For 15 crystals that contain oxygen, the densities of states near the Fermi level listed here come from calculations with LDA (VWN), carried out in FLEUR MaX-R8.1. These calculations started from structures already relaxed with r2SCAN. Unlike the other columns, the mean atomic mass needs no calculation of this kind, since it comes straight from the formula.

```
crystal           structure  DOS within 0.2 eV of the Fermi level (states/eV per atom)  mean atomic mass (u)
IrO2                 rutile                                                       0.47                  74.7
RuO2                 rutile                                                       0.60                  44.4
Ba2PdO3                Immm                                                       0.18                  71.5
Sr2TaFeO6            P4/mmm                                                       0.27                  50.8
BaNbO3     cubic perovskite                                                       0.25                  55.6
NbSnPb2O6              P4mm                                                       0.14                  72.2
Nb3MoO6                  R3                                                       0.67                  47.1
CaCuO2               P4/mmm                                                       0.18                  33.9
BaWO3      cubic perovskite                                                       0.34                  73.8
YCuO3      cubic perovskite                                                       0.21                  40.1
Mg3CuO4               Pm-3m                                                       0.17                  25.1
Ba2NbFeO6            P4/mmm                                                       0.27                  51.9
TaFePb2O6            P4/mmm                                                       0.32                  74.7
TaRuPb2O6            P4/mmm                                                       0.43                  79.2
HfVO4                P4/mmm                                                       0.43                  48.9
```

NbSnPb2O6 has the lowest density of states near the Fermi level in the table (0.14 states/eV per atom), and Nb3MoO6 the highest (0.67 states/eV per atom). In this set of crystals, the mean atomic mass does not appear to depend in any clear way on the density of states near the Fermi level. A mean density of states near the Fermi level of 0.19 states/eV per atom for the 3 crystals that contain copper stands against 0.36 states/eV per atom for all the others.